# Films with (010) faces: calculated mean nearest-neighbour distance and surface energy

The mean nearest-neighbour distance and surface energy in this table belong to 18 films with (010) faces and result from calculations with MACE-MPA-0 in MACE 0.3.16.

| crystal | crystal structure | film | mean nearest-neighbour distance (Å) | surface energy (J/m²) |
|---|---|---|---|---|
| SiGeO4(010) | Cmmm | 9.3 Å | 1.82 | 1.1 |
| ScAl2GaN4(010) | Cm | 6.5 Å | 1.88 | 1.5 |
| TiNbO4(010) | Cmmm | 13.6 Å | 1.96 | 0.4 |
| Sc2AlInN4(010) | Cm | 7.8 Å | 2.05 | 2.0 |
| WMoC(010) | Pna2_1 | 12.2 Å | 2.10 | 3.2 |
| NiIrSi2(010) | Pmc2_1 | 12.0 Å | 2.32 | 2.4 |
| Al5InAs3P3(010) | Cm | 17.9 Å | 2.41 | 0.6 |
| AlGa4As5(010) | Cm | 8.2 Å | 2.46 | 0.6 |
| HfVSi4(010) | Amm2 | 7.1 Å | 2.47 | 1.8 |
| Co2Rh(010) | Immm | 5.4 Å | 2.49 | 2.4 |
| Sc2Pt3Si2(010) | Pbam | 4.3 Å | 2.52 | 1.5 |
| TiSi2(010) | Fddd | 8.2 Å | 2.53 | 2.0 |
| Al2Ru(010) | Fddd | 10.0 Å | 2.56 | 2.0 |
| Ta2Mo3(010) | Fmmm | 4.6 Å | 2.67 | 2.5 |
| W5Mo(010) | Cmmm | 6.7 Å | 2.73 | 3.2 |
| TaW(010) | Imma | 9.1 Å | 2.74 | 2.9 |
| GaAlSb2(010) | Cm | 11.0 Å | 2.79 | 0.2 |
| Ba2Sn(010) | Pnma | 11.4 Å | 3.48 | 0.4 |

If you sort by mean nearest-neighbour distance, the surface energies come out with no clear pattern. The 3 crystals that contain tungsten have a mean surface energy of 3.1 J/m². The others average 1.4 J/m².